Minimum direct gaps of crystals that contain barium

I used PySCF with PW91 to calculate the minimum direct gaps of 7 crystals that contain barium, and the table lists the results. The structures used here had previously been relaxed with PBEsol. The mean atomic mass is fixed by the formula of each crystal and is therefore not a calculated result.

```
crystal             mean atomic mass (u)  minimum direct gap (eV)
BaTiAl2O6 (R32)                    33.52                     1.65
BaTiO3 (P4mm)                      46.64                     2.22
Ba2ZrSnO6 (P4/mmm)                 58.06                     2.49
BaTiO3 (R3m)                       46.64                     2.56
Ba2ZrTiO6 (Pmm2)                   50.97                     2.70
BaZrAl2O6 (R32)                    37.85                     3.18
BaHfAl2O6 (R32)                    46.58                     3.32
```

In this table, the minimum direct gap and the mean atomic mass show no clear relation to each other. For BaTiAl2O6 1.65 eV, BaZrAl2O6 3.18 eV, BaHfAl2O6 3.32 eV, which varies only one element down a group of the periodic table, the minimum direct gap rises from each member to the next.

The minimum direct gap is largest for BaHfAl2O6 and smallest for BaTiAl2O6, with values of 3.32 eV and 1.65 eV. Of the crystals in the table, 4 contain titanium. Their mean minimum direct gap is 2.28 eV, compared with 3.00 eV for the remaining ones.